Calculated mean nearest-neighbour distance, density and band gap of crystals of space group I4_1/amd

The table lists the mean nearest-neighbour distance, density and band gap of 12 crystals of space group I4_1/amd, calculated with HSE06 in the unnamed plane-wave code. Mean atomic masses in the table follow from the formulas and are not outputs of the calculations.

\begin{tabular}{lrrrr}
\hline
crystal & mean nearest-neighbour distance (Å) & density (g/cm³) & mean atomic mass (u) & band gap (eV) \\
\hline
HfCuN2 & 2.1301 & 9.8 & 67.51 & 0.00 \\
Ti2N & 2.0293 & 4.9 & 36.58 & 0.00 \\
LaSi2 & 2.5904 & 5.0 & 65.03 & 0.00 \\
CaHfN2 & 2.2178 & 8.0 & 61.65 & 1.08 \\
HfCdN2 & 2.2150 & 10.4 & 79.73 & 1.57 \\
MgHfN2 & 2.1944 & 8.6 & 57.70 & 1.79 \\
BaCu2O2 & 1.9934 & 5.9 & 59.28 & 2.61 \\
SrAg2S2 & 2.5057 & 5.0 & 73.50 & 3.08 \\
SnO2 & 2.0510 & 6.2 & 50.24 & 3.47 \\
TiO2 & 1.9264 & 3.9 & 26.62 & 3.71 \\
LuVO4 & 1.7889 & 6.3 & 48.32 & 4.59 \\
ZrSiO4 & 1.7073 & 4.7 & 30.55 & 6.49 \\
\hline
\end{tabular}

A higher mean atomic mass tends to go with a larger mean nearest-neighbour distance, although not in every case. HfCdN2 has a higher mean atomic mass than LaSi2 (79.73 u against 65.03 u), yet its mean nearest-neighbour distance is smaller, at 2.2150 Å against 2.5904 Å.